The table lists band gap, ionisation energy and electron affinity for 6 sheets that contain sulfur, all calculated with rev-vdW-DF2 in VASP. Geometries: taken from a prior relaxation with r2SCAN+D3(BJ).

```
crystal           form  band gap (eV)  ionisation energy (eV)  electron affinity (eV)
GeSn3S8       2 layers          1.135                     6.8                   5.627
In2SeS        2 layers          1.148                     5.9                   4.758
ZrHfTiS6      2 layers          0.675                     6.4                   5.708
ZrHfS4        3 layers          1.100                     6.6                   5.462
HfPtS4    single layer          0.873                     6.3                   5.386
HfSn3S8       2 layers          0.779                     6.8                   5.974
```

Range of band gap: from 0.675 eV for ZrHfTiS6 up to 1.148 eV for In2SeS. The electron affinity broadly runs against the band gap: a larger band gap usually comes with a smaller electron affinity. GeSn3S8 goes against this: its band gap is larger than that of HfPtS4 (1.135 eV against 0.873 eV), yet its electron affinity of 5.627 eV is larger than the 5.386 eV of HfPtS4.